Calculations with GFN1-xTB in tblite gave the density and mean nearest-neighbour distance listed here. The table holds 19 crystals of space group Cm that contain phosphorus. The mean atomic mass does not depend on the method. It follows from the formula.

| crystal | mean atomic mass (u) | density (g/cm³) | mean nearest-neighbour distance (Å) |
|---|---|---|---|
| AlB5P6 | 22 | 2.7 | 2.0182 |
| Al2GaIn2P5 | 51 | 3.6 | 2.4240 |
| Al2Ga2InAs2P3 | 55 | 4.0 | 2.4035 |
| Al3GaIn2P6 | 47 | 3.4 | 2.4168 |
| Ga2In2SbP3 | 73 | 4.8 | 2.4805 |
| Al5AsP3N | 32 | 2.7 | 2.2400 |
| Al3Ga3As2P4 | 47 | 3.5 | 2.4060 |
| In8AsP7 | 76 | 4.7 | 2.5860 |
| Al4GaInP6 | 40 | 3.0 | 2.4077 |
| In7SbAs2P4 | 86 | 5.1 | 2.6009 |
| Ga3InAs2P2 | 67 | 4.7 | 2.4414 |
| In5AsP4 | 77 | 4.8 | 2.5863 |
| Al2GaInSbAsP2 | 62 | 4.5 | 2.4363 |
| Ga4As2PN | 59 | 4.8 | 2.2669 |
| GaInAsP | 73 | 4.9 | 2.4601 |
| Al3GaInAs3P2 | 55 | 4.1 | 2.3936 |
| Ga6SbAs3P2 | 69 | 4.7 | 2.4739 |
| In6SbAs3P2 | 91 | 5.4 | 2.6133 |
| Ga6As5P | 69 | 4.8 | 2.4750 |

Group the crystals. 9 of them contain aluminium, with a mean density of 3.5 g/cm³. The others give a mean of 4.9 g/cm³. Density and mean atomic mass tend to go together. Where the density is higher, the mean atomic mass is usually higher too.

The tendency does not hold for Ga4As2PN and In8AsP7. The density is 4.8 g/cm³ for Ga4As2PN and 4.7 g/cm³ for In8AsP7. The mean atomic mass is 59 u for Ga4As2PN and 76 u for In8AsP7, so lower for Ga4As2PN. A further exception is GaInAsP compared with In5AsP4. GaInAsP has a higher density (4.9 g/cm³ vs. 4.8 g/cm³), but its mean atomic mass is lower (73 u vs. 77 u). The volume per atom of In5AsP4 is 26.863 Å³. For GaInAsP it is 24.371 Å³. This is why In5AsP4 is the less dense crystal, even with the heavier atoms. Density depends only on mass and volume per atom.